## Band gap and surface energy for films with (010) faces that contain sulfur

This table lists band gap and surface energy for 19 films with (010) faces that contain sulfur. All values were calculated with PBEsol in the unnamed code.

| crystal | crystal structure | film | band gap (eV) | surface energy (J/m²) |
|---|---|---|---|---|
| Ti3SeS2(010) | Cm | 8.2 Å | 0.00 | 1.758 |
| Sc6As2S(010) | C2/m | 7.4 Å | 0.00 | 1.491 |
| V2SbTeS(010) | P2_1/m | 8.3 Å | 0.00 | 1.098 |
| Pt2TeSe2S(010) | Cm | 7.6 Å | 0.00 | 1.041 |
| InS(010) | Pnnm | 21.4 Å | 0.00 | 0.781 |
| PdS2(010) | Pbca | 11.2 Å | 0.00 | 0.680 |
| In3BiS6(010) | P2_1/m | 5.8 Å | 0.63 | 0.663 |
| PdSeS(010) | Pca2_1 | 17.1 Å | 0.00 | 0.579 |
| SrSnS3(010) | Pnma | 5.8 Å | 1.58 | 0.553 |
| BaSrZn2S2O2(010) | Amm2 | 3.9 Å | 2.71 | 0.553 |
| CdSbS2Br(010) | C2/m | 5.9 Å | 0.99 | 0.528 |
| Cu2GeS3(010) | Imm2 | 22.1 Å | 0.00 | 0.390 |
| InAgS2(010) | Pna2_1 | 12.3 Å | 1.00 | 0.384 |
| Cd4Se3S(010) | Cm | 6.4 Å | 1.82 | 0.345 |
| Zn5TeSe2S2(010) | Imm2 | 4.0 Å | 1.88 | 0.337 |
| Ga2In2Te5S(010) | Cm | 8.3 Å | 1.24 | 0.290 |
| Li3AlGa2Se3S3(010) | Cm | 11.0 Å | 1.94 | 0.264 |
| Hg3SeS2(010) | Cm | 6.3 Å | 0.82 | 0.247 |
| Ag2S3(010) | Fdd2 | 12.3 Å | 1.31 | 0.206 |

The band gaps mostly run against the surface energies. A crystal with a higher surface energy usually has a smaller band gap. BaSrZn2S2O2(010) and Hg3SeS2(010) are one exception to this. The surface energy of BaSrZn2S2O2(010) is higher (0.553 J/m² against 0.247 J/m²). Its band gap is larger (2.71 eV against 0.82 eV).